On the ionisation energy and minimum direct gap of sheets that contain sulfur

The following table lists 11 sheets that contain sulfur together with their ionisation energy and minimum direct gap, values that were obtained from vdW-DF-cx calculations carried out in SIESTA.

| crystal | form | ionisation energy (eV) | minimum direct gap (eV) |
|---|---|---|---|
| MoS2 | turned 180°, S over Mo | 5.45 | 1.75 |
| Sc2Ge2S5 | 2 layers | 5.93 | 1.01 |
| ZrHf2S6 | single layer | 6.41 | 1.15 |
| HfS2 | 2 layers | 6.37 | 1.94 |
| PtSnS4 | single layer | 6.16 | 1.70 |
| ZrSn2S6 | single layer | 6.66 | 1.29 |
| WMoS4 | single layer | 5.87 | 1.83 |
| HfSnS4 | single layer | 6.48 | 0.90 |
| HfTiS4 | single layer | 6.22 | 0.60 |
| Ge2SeS | 2 layers | 4.74 | 1.08 |
| ZrTi2S6 | single layer | 6.01 | 0.36 |

Within this set, ZrSn2S6 has the highest ionisation energy, at 6.66 eV, whereas Ge2SeS has the lowest ionisation energy, at 4.74 eV. No clear relation between the minimum direct gap and the ionisation energy emerges from these results. The mean ionisation energy is 6.43 eV among the 3 crystals that contain tin and 5.88 eV among those that do not.